### Mean nearest-neighbour distance and work function for a set of films with (001) faces

This table contains 18 films with (001) faces and their mean nearest-neighbour distance and work function, each calculated with PBE in VASP.

```
crystal        crystal structure                     film  mean nearest-neighbour distance (Å)  work function (eV)
CuS2(001)                   Pa-3                    8.7 Å                                2.165                5.18
CdO(001)               rock salt                   16.7 Å                                2.386                4.99
Ni4W(001)                   I4/m                    5.3 Å                                2.458                4.77
Cu2Ru(001)                I4/mmm                   17.5 Å                                2.563                4.71
Co3NiSi4(001)                  –   9 Å, Ni at the surface                                2.311                4.66
Cu(001)                      fcc                    3.6 Å                                2.503                4.65
InCuAu(001)                 Cmcm                   11.3 Å                                2.760                4.53
RhSi(001)                  P2_13                    4.7 Å                                2.419                4.52
Mn3Ni2O5(001)                  –  11 Å, Ni at the surface                                2.036                4.47
SnSb(001)              rock salt                    6.2 Å                                2.951                4.46
NiSi(001)                   Pnma                    5.6 Å                                2.254                4.33
TiAl2(001)              I4_1/amd                   17.9 Å                                2.735                4.26
AgAs2(001)                  Pnnm                    4.5 Å                                2.505                4.14
Al2Ni(001)                  Immm                   12.0 Å                                2.563                4.11
Mo(001)                      bcc                    4.7 Å                                2.672                4.02
NbC(001)               rock salt                   17.9 Å                                2.202                3.68
TiMo(001)                 P2_1/m                    5.1 Å                                2.433                3.42
HfWO4(001)                  P2_1                    5.2 Å                                1.966                2.52
```

The work function and the mean nearest-neighbour distance show no clear relation in this table. The mean work function is 4.77 eV among the 4 crystals that contain copper and 4.17 eV among the others. Mn3Ni2O5(001) and SnSb(001) match closely in work function (4.47 eV, 4.46 eV) but not in mean nearest-neighbour distance (2.036 Å, 2.951 Å).